We calculate formation energy and mean nearest-neighbour distance for 15 crystals of three elements with PBE, running VASP, and list the results below. The mean atomic mass is not a calculated result. It follows directly from the formula.

```
crystal	formation energy (eV/atom)	mean nearest-neighbour distance (Å)	mean atomic mass (u)
Co3PbC (Pm-3m)	0.24	2.112	79.20
GeSn2Pb (Pm)	0.14	2.768	129.31
Co3InN (Pm-3m)	-0.05	2.083	61.13
Ir3TeSe5 (Cm)	-0.31	2.515	122.12
La2ZnHg (Heusler)	-0.40	3.334	135.95
LaAl2Co (Cmmm)	-0.42	2.653	62.95
Zn3Ga3Pt4 (P2/m)	-0.52	2.544	118.56
Zn2HgS3 (P6_3mc)	-0.54	2.391	71.25
EuPd2As2 (P4/mmm)	-0.78	2.717	102.93
Ti3InN4 (Pm-3m)	-0.97	2.192	39.31
Y2InN3 (Immm)	-1.04	2.411	55.78
GaAgO2 (Cmmm)	-1.10	2.000	52.40
SrSnO2 (R3m)	-1.90	2.234	59.58
Cd2SnF6 (Cmcm)	-2.19	2.411	50.84
ZrHf3O8 (C2/m)	-3.54	2.068	62.89
```

For the mean nearest-neighbour distance, La2ZnHg leads the table with 3.334 Å, and GaAgO2 comes last with 2.000 Å. The table shows the mean nearest-neighbour distance mostly following the mean atomic mass: higher mean atomic mass, larger mean nearest-neighbour distance. ZrHf3O8 and Cd2SnF6 do not fit the tendency. With the higher mean atomic mass (62.89 u against 50.84 u), ZrHf3O8 still has the smaller mean nearest-neighbour distance (2.068 Å against 2.411 Å). The mean atomic mass hardly separates LaAl2Co (62.95 u) from ZrHf3O8 (62.89 u). The mean nearest-neighbour distance does, with 2.653 Å against 2.068 Å.